# Calculated density and volume per atom for crystals that contain silicon

Below are calculated values of the density and volume per atom for 11 crystals that contain silicon. The method throughout was PBE+U, run in VASP 6.6.1.

```
crystal,density (g/cm³),volume per atom (Å³)
TiSiO4 (P2),2.3,16.748
SiGeO4 (F-43m),2.3,19.557
ZrTi2Si3O12 (P1),2.5,17.209
Zr2TiSi3O12 (P2),2.8,16.549
ZrSiO4 (P2),2.9,17.384
Mg2TiSiO6 (R3),3.7,9.835
SiO2 (P4_2/mnm),4.1,8.033
Zr2TiSiO8 (I-4m2),4.5,11.981
TiSi2SnO8 (Pm),4.9,9.871
Si3SnO8 (Cmmm),5.0,9.108
Hf2TiSiO8 (I-4m2),6.6,11.747
```

Where the volume per atom is larger, the density is mostly lower, though not in every case. It does not hold for Hf2TiSiO8 against SiO2: volume per atom 11.747 Å³ against 8.033 Å³, but density 6.6 g/cm³ against 4.1 g/cm³, so the density of Hf2TiSiO8 is higher. Mean atomic mass explains it: 47 u for Hf2TiSiO8 and 20 u for SiO2. That difference outweighs the larger volume per atom of Hf2TiSiO8, so Hf2TiSiO8 ends up the denser of the two. A further case: ZrSiO4 has a larger volume per atom than TiSiO4 (17.384 Å³ as opposed to 16.748 Å³), and yet the density of ZrSiO4, 2.9 g/cm³, is higher than that of TiSiO4, 2.3 g/cm³. ZrSiO4 is denser than TiSiO4 despite its larger volume per atom, because its atoms are heavier on average (31 u against 23 u). Nearly matching volume per atom values, 11.981 Å³ for Zr2TiSiO8 and 11.747 Å³ for Hf2TiSiO8, sit alongside a clear difference in density, 4.5 g/cm³ against 6.6 g/cm³. It should be kept in mind that calculations of this sort leave open whether all these crystals can be made, and that some are only hypothetical.